### Crystals with the bcc structure: transverse speed of sound and lattice parameter a

Below are transverse speed of sound and lattice parameter a of 6 crystals with the bcc structure, all computed with PBEsol in CP2K.

```
crystal,transverse speed of sound (km/s),a (Å)
Cr,4.2,2.8127
Mo,3.5,3.1429
Fe,3.4,2.8014
W,2.9,3.1554
Ta,2.0,3.2826
Nb,1.9,3.2831
```

The highest transverse speed of sound belongs to Cr (4.2 km/s), the lowest to Nb (1.9 km/s). The transverse speed of sound is mostly lower where the lattice parameter a is larger. Compare Cr with Fe. With 2.8127 Å, Cr has the larger lattice parameter a (against 2.8014 Å), yet its transverse speed of sound of 4.2 km/s is higher than the 3.4 km/s of Fe.